Each row is one of 16 crystals with the Heusler structure, and the columns give its Fermi velocity and net spin moment per atom as calculated with r2SCAN using VASP. The structures themselves were relaxed with PBE, not with the method used for the values.

| crystal | mean Fermi velocity (×10⁵ m/s) | net moment per atom (μB) |
|---|---|---|
| AlFeCo2 | 6.20 | 1.25 |
| MnNi2Sb | 4.78 | 1.08 |
| GaFe2Co | 4.24 | 1.80 |
| GaCoW2 | 3.81 | 0.49 |
| InFeCo2 | 3.75 | 1.39 |
| TiCo2Mo | 3.45 | 0.94 |
| Ni2WSb | 3.36 | 0.37 |
| FePt2Ir | 3.32 | 0.82 |
| Cr2CoPb | 3.21 | 2.16 |
| CoAg2Ru | 3.16 | 0.96 |
| CdFeCo2 | 3.12 | 1.51 |
| VNi2Sb | 2.46 | 0.54 |
| VCo2Si | 2.35 | 0.75 |
| VNi2Sn | 2.29 | 0.55 |
| Ba2NdIn | 1.18 | 1.20 |
| Ca2NdIn | 0.50 | 1.24 |

Cr2CoPb has the largest net spin moment per atom, 2.16 μB, and Ni2WSb the smallest, 0.37 μB. Knowing the net spin moment per atom of a crystal here tells you little about its Fermi velocity.